## A table of density, formation energy and lattice parameter a for crystals of space group P3m1 that contain nitrogen

VASP 6.6.1 calculations at the SCAN level supplied the density, formation energy and lattice parameter a of the 9 crystals of space group P3m1 that contain nitrogen collected here. The mean atomic mass is not a calculated result. It follows directly from the chemical formula.

```
crystal	density (g/cm³)	mean atomic mass (u)	formation energy (eV/atom)	a (Å)
AlB2PN2	3.130	17.9	-0.7538	2.98
TiTaNbN3	9.739	60.6	-1.3180	3.05
HfTiNbN3	9.407	60.2	-1.6570	3.11
GaAlN2	4.758	31.2	-1.1646	3.14
ZrWN	11.552	96.4	-0.6683	3.15
GaBPN	4.435	31.4	-0.5062	3.18
InBPN	5.140	42.7	-0.2484	3.35
GaIn3N4	6.728	58.8	-0.1697	3.45
Al3AsPN	3.176	33.5	-0.6405	3.66
```

Across the table, lattice parameters a run from 2.98 Å for AlB2PN2 to 3.66 Å for Al3AsPN. Sorting the table by formation energy reveals a broad trend: crystals with a higher formation energy mostly have a larger lattice parameter a too. One pair that goes against it is AlB2PN2 and HfTiNbN3. Although AlB2PN2 has the higher formation energy, -0.7538 eV/atom compared with -1.6570 eV/atom, its lattice parameter a of 2.98 Å is smaller than the 3.11 Å of HfTiNbN3. InBPN and Al3AsPN also go against the trend: InBPN has the higher formation energy, -0.2484 eV/atom against -0.6405 eV/atom, yet its lattice parameter a is smaller than that of Al3AsPN, 3.35 Å against 3.66 Å.